Mean nearest-neighbour distance, density of states near the Fermi level and band gap of films with (001) faces

Values of mean nearest-neighbour distance, density of states near the Fermi level and band gap for 10 films with (001) faces are given below. They were calculated with GPAW at the r2SCAN level.

```
crystal,crystal structure,film,mean nearest-neighbour distance (Å),DOS within 0.2 eV of the Fermi level (states/eV per atom),band gap (eV)
Ti(001),fcc,12.3 Å,2.8242,2.02,0.0
La(001),fcc,7.7 Å,3.5290,1.35,0.0
RhTe2(001),Pa-3,6.4 Å,2.6299,0.89,0.0
RuAs(001),Pnma,12.7 Å,2.4478,0.68,0.0
PbBi2(001),–,"7 Å, Bi at the surface",3.4883,0.60,0.0
GeC(001),rock salt,6.5 Å,2.1422,0.42,0.0
Al(001),fcc,6.0 Å,2.8196,0.41,0.0
Sr2CuO4(001),I4/mmm,12.2 Å,2.0972,0.37,0.0
CuAg(001),P4/nmm,7.2 Å,2.5897,0.28,0.0
TiC(001),rock salt,12.9 Å,2.1276,0.12,0.0
```

La(001) and Sr2CuO4(001) mark the two ends of the mean nearest-neighbour distance range. The value is 3.5290 Å for La(001) and 2.0972 Å for Sr2CuO4(001). In most cases, the crystal with the higher density of states near the Fermi level also has the larger mean nearest-neighbour distance. Compare RuAs(001) with Al(001). The density of states near the Fermi level is 0.68 states/eV per atom for RuAs(001) and 0.41 states/eV per atom for Al(001). The mean nearest-neighbour distance is 2.4478 Å for RuAs(001) and 2.8196 Å for Al(001), so RuAs(001) has the smaller mean nearest-neighbour distance despite its higher density of states near the Fermi level.